**Calculated density, density of states near the Fermi level and volume per atom for crystals of space group Fm-3m**

The table below lists the density, density of states near the Fermi level and volume per atom of 6 crystals of space group Fm-3m, calculated with RPBE in GPAW. Unlike the other columns, the mean atomic mass comes from the formula alone and not from the calculations.

| crystal | density (g/cm³) | mean atomic mass (u) | DOS within 0.2 eV of the Fermi level (states/eV per atom) | volume per atom (Å³) |
|---|---|---|---|---|
| LiPt7 | 18.49 | 171.6 | 1.212 | 15.41 |
| In3Bi | 7.54 | 138.4 | 0.518 | 30.48 |
| Fe3Ge | 8.16 | 60.0 | 0.848 | 12.22 |
| GaFe3 | 7.86 | 59.3 | 1.071 | 12.52 |
| Fe3Si | 7.15 | 48.9 | 0.756 | 11.36 |
| AlFe3 | 6.58 | 48.6 | 1.006 | 12.28 |

The largest volume per atom in the set belongs to In3Bi (30.48 Å³), and the smallest belongs to Fe3Si (11.36 Å³). There is a broad tendency for the volume per atom to follow the mean atomic mass, so that a higher mean atomic mass mostly comes with a larger volume per atom. Compare LiPt7 with In3Bi. The former has the higher mean atomic mass, 171.6 u against 138.4 u, but its volume per atom is smaller, 15.41 Å³ against 30.48 Å³.